Crystals that contain germanium, calculated mean nearest-neighbour distances

Table lists 15 crystals that contain germanium with mean nearest-neighbour distances, calculated with rev-vdW-DF2 in CP2K 2026.2. Mean atomic mass is not a calculated result. It follows from the formula.

| crystal | structure | mean nearest-neighbour distance (Å) | mean atomic mass (u) |
|---|---|---|---|
| HfTiGe2 | Amm2 | 2.662 | 92.9 |
| Ta3Si2Ge4 | C222 | 2.628 | 98.8 |
| InGe2SbTe5 | P3m1 | 2.954 | 113.3 |
| Ti2GeC | P6_3/mmc | 2.281 | 45.1 |
| Co2Ge | P6_3/mmc | 2.373 | 63.5 |
| Ti4Pd3PtGe4 | P-43m | 2.579 | 83.0 |
| Si7GeSn2 | R3m | 2.415 | 50.7 |
| Ta3Si2Ge4 | C2 | 2.629 | 98.8 |
| Hf2TaSi2Ge4 | C222 | 2.684 | 98.3 |
| Zr2SiGeO8 | I-4 | 1.801 | 34.3 |
| BaGeF4 | P4/nmm | 2.267 | 47.7 |
| NiPdGe2 | P2_1/m | 2.421 | 77.6 |
| Ti4PdPt3Ge4 | P-43m | 2.582 | 97.8 |
| ZrTiGe2 | R-3m | 2.641 | 71.1 |
| Si3Ge2C3 | P3m1 | 1.914 | 33.2 |

Of all entries, InGe2SbTe5 has the largest mean nearest-neighbour distance and Zr2SiGeO8 the smallest (2.954 Å and 1.801 Å). In most rows a higher mean atomic mass goes with a larger mean nearest-neighbour distance. Ta3Si2Ge4 (C222) and HfTiGe2 go against the trend. Mean atomic mass: 98.8 u and 92.9 u. Mean nearest-neighbour distance: 2.628 Å and 2.662 Å, so the mean nearest-neighbour distance of Ta3Si2Ge4 (C222) is smaller.